Computed surface energy, density of states near the Fermi level and work function for films that contain tungsten

We calculated the surface energy, density of states near the Fermi level and work function of 13 films that contain tungsten using PBEsol as implemented in VASP. The table below collects the values.

| crystal | crystal structure | film | surface energy (J/m²) | DOS within 0.2 eV of the Fermi level (states/eV per atom) | work function (eV) |
|---|---|---|---|---|---|
| RuWO4(010) | Cmmm | 10.2 Å | 1.230 | 0.439 | 5.22 |
| WAs2(100) | C2/m | 15.8 Å | 1.355 | 0.562 | 4.64 |
| Nb2RuWN3(100) | Imm2 | 10.5 Å | 1.609 | 0.493 | 3.75 |
| AlWAs(110) | I4mm | 7.0 Å | 1.975 | 0.712 | 4.19 |
| W2MoSi5Ge(010) | Cm | 4.5 Å | 2.310 | 0.528 | 4.56 |
| WP2(100) | Cmc2_1 | 9.5 Å | 2.643 | 0.596 | 4.85 |
| TaWMoP3(11-20) | P3m1 | 8.1 Å | 2.696 | 0.749 | 4.51 |
| WMo2(010) | C2/m | 8.9 Å | 3.278 | 0.875 | 4.82 |
| NbW2CN2(100) | C2 | 9.1 Å | 3.414 | 0.382 | 3.68 |
| WMo5(100) | P2/m | 8.1 Å | 3.426 | 0.752 | 4.13 |
| NbW(100) | Cmmm | 8.0 Å | 3.534 | 0.995 | 3.98 |
| NbWMo(100) | Fmm2 | 7.9 Å | 3.606 | 1.007 | 4.14 |
| W2B(101) | I4/mcm | 5.4 Å | 3.687 | 0.735 | 4.37 |

At one end of the range was NbWMo(100), with a density of states near the Fermi level of 1.007 states/eV per atom. At the other was NbW2CN2(100), with 0.382 states/eV per atom. Broadly, the crystals with the higher densities of states near the Fermi level were also those with the higher surface energies. Not every pair followed this tendency. AlWAs(110) had the higher density of states near the Fermi level (0.712 states/eV per atom against 0.382 states/eV per atom for NbW2CN2(100)), yet its surface energy was lower: 1.975 J/m² against 3.414 J/m². TaWMoP3(11-20) and W2B(101) had nearly the same density of states near the Fermi level, 0.749 states/eV per atom and 0.735 states/eV per atom, but clearly different surface energies: 2.696 J/m² and 3.687 J/m².